### Films that contain tellurium: electron affinity, ionisation energy and band gap

This entry covers 13 films that contain tellurium. Their electron affinity, ionisation energy and band gap come from r2SCAN calculations run in VASP 6.6.1. All calculations start from structures that had already been relaxed with PBEsol.

```
crystal           crystal structure                     film  electron affinity (eV)  ionisation energy (eV)  band gap (eV)
CaTe(110)                         –   9 Å, Ca at the surface                     2.7                   4.616            2.0
ZnTe(11-20)                wurtzite                    8.6 Å                     3.0                   5.594            2.6
MgTe(10-10)                wurtzite                   11.9 Å                     3.0                   6.140            3.1
Pb3TeSe2(010)                P2_1/m                    4.4 Å                     3.3                   4.936            1.7
Bi2Sb2Te3S3(010)                 Cm                    4.1 Å                     3.5                   5.182            1.7
Pb5TeSe4(11-20)                R-3m                    8.7 Å                     3.6                   4.890            1.2
MgZnHg3Te5(100)                Imm2                    6.8 Å                     3.9                   5.159            1.3
YAgTe2(100)                 P-42_1m                    6.9 Å                     3.9                   5.606            1.7
Sn2Sb2Te5(010)                   Cm                   12.4 Å                     4.0                   4.504            0.5
As2Te2S(010)                     Cm                    3.9 Å                     4.1                   5.542            1.5
NaGaTe2(101)                 I4/mcm                   15.5 Å                     4.2                   5.118            0.9
CdHg2Te3(010)                     –  14 Å, Te at the surface                     4.3                   5.241            0.9
Ag6TeO6(11-20)                  R-3                    5.1 Å                     4.9                   5.011            0.2
```

The largest electron affinity belongs to Ag6TeO6(11-20), and the smallest to CaTe(110). Crystals with a larger electron affinity mostly have a smaller band gap. As2Te2S(010) and Pb5TeSe4(11-20) go against this: As2Te2S(010) has an electron affinity of 4.1 eV and Pb5TeSe4(11-20) one of 3.6 eV, but the band gap is 1.5 eV for As2Te2S(010) and 1.2 eV for Pb5TeSe4(11-20), so that of As2Te2S(010) is larger.